## Minimum direct gap, effective electron mass and effective hole mass, computed for crystals that contain oxygen

The table below lists minimum direct gap, effective electron mass and effective hole mass for 8 crystals that contain oxygen, all calculated with revPBE in SIESTA 5.4.2. The geometries used here come from an earlier relaxation with PBE.

| crystal | structure | minimum direct gap (eV) | electron mass (mₑ) | hole mass (mₑ) |
|---|---|---|---|---|
| ScAlGa2O6 | R3 | 3.95 | 0.37 | 2.14 |
| LaYAl2O6 | P-3m1 | 3.69 | 0.41 | 1.71 |
| ZnHgC2O6 | R-3 | 2.87 | 0.76 | 1.89 |
| CdHgC2O6 | R-3 | 2.68 | 0.60 | 1.79 |
| TiWO5 | Pmn2_1 | 1.86 | 0.83 | 2.40 |
| SrSn2PbO6 | I-42m | 1.62 | 0.44 | 1.57 |
| Cs2CuAgO2 | C2/m | 1.41 | 1.08 | 1.39 |
| AlFe2BiO6 | R3 | 0.84 | 1.71 | 1.46 |

In most cases, a crystal whose effective electron mass is larger has a smaller minimum direct gap. Compared with SrSn2PbO6, ZnHgC2O6 has a larger effective electron mass, 0.76 mₑ against 0.44 mₑ. Even so, its minimum direct gap of 2.87 eV is larger than that of SrSn2PbO6, 1.62 eV. Of the crystals listed, AlFe2BiO6 has the largest effective electron mass, 1.71 mₑ, and ScAlGa2O6 the smallest, 0.37 mₑ.